Lattice parameter a and density of crystals of space group Pmmn

For 7 crystals of space group Pmmn, the lattice parameter a and density were calculated with PW91 in SIESTA and collected in the table below.

| crystal | a (Å) | density (g/cm³) |
|---|---|---|
| NaMg | 3.3100 | 1.40 |
| NaCd | 3.2214 | 4.42 |
| ZrHfO4 | 3.6105 | 8.10 |
| NbNi3 | 4.2530 | 9.03 |
| NiSi | 3.0415 | 6.15 |
| HfNbO4 | 3.5775 | 8.42 |
| Ni3Mo | 4.2244 | 9.50 |

The table showed a tendency for crystals of larger lattice parameter a to have a higher density. Not every crystal followed this tendency. NaMg, with a lattice parameter a of 3.3100 Å, had a larger lattice parameter a than NiSi (3.0415 Å), yet its density of 1.40 g/cm³ was lower than the 6.15 g/cm³ of NiSi. Ni3Mo showed the highest density in the table (9.50 g/cm³), while the lowest density, 1.40 g/cm³, was found for NaMg. For the 3 crystals that contain nickel, the mean density came to 8.23 g/cm³. The remaining crystals averaged 5.58 g/cm³.